The substitution energy and distance to the site's neighbours of bismuth-doped crystals

Below are calculated substitution energy and distance to the site's neighbours for 12 bismuth-doped crystals. The calculations used PBE and ran in VASP 6.6.1.

```
crystal     crystal structure                      defect  substitution energy (eV)  mean distance to neighbours (Å)
SiGe2Sn3N8               Imm2  Bi-doped, cell of 28 atoms                      2.94                             2.31
TiNb2MoN4               P-6m2  Bi-doped, cell of 32 atoms                      6.34                             2.39
Si2GeSnC2               I-4m2  Bi-doped, cell of 30 atoms                      2.17                             2.31
SrTiO3                   P4mm  Bi-doped, cell of 30 atoms                      8.36                             2.18
Cd6SeS5                  P3m1  Bi-doped, cell of 36 atoms                      2.02                             2.82
GePbB2O6                  R-3  Bi-doped, cell of 40 atoms                      2.38                             2.58
Cd5Te4S                   R3m  Bi-doped, cell of 30 atoms                      1.84                             2.87
Cu2HgSiSe4                I-4  Bi-doped, cell of 32 atoms                      0.98                             2.77
CoSi2                fluorite  Bi-doped, cell of 24 atoms                      3.18                             2.48
In3SbP2                  P3m1  Bi-doped, cell of 24 atoms                      0.45                             2.87
Mg4SiGe                P4/mmm  Bi-doped, cell of 24 atoms                      1.61                             2.90
Ag2Se              P2_12_12_1  Bi-doped, cell of 24 atoms                      0.85                             3.02
```

At the top for distance to the site's neighbours stands Bi-doped Ag2Se, with 3.02 Å. At the bottom stands Bi-doped SrTiO3, with 2.18 Å. As a rule, the distance to the site's neighbours goes down as the substitution energy goes up. It is a tendency, not a law. Bi-doped CoSi2 and Bi-doped Si2GeSnC2 go against the trend. The substitution energy is 3.18 eV for Bi-doped CoSi2 and 2.17 eV for Bi-doped Si2GeSnC2. But the distance to the site's neighbours is 2.48 Å for Bi-doped CoSi2 and 2.31 Å for Bi-doped Si2GeSnC2, so it is larger for Bi-doped CoSi2.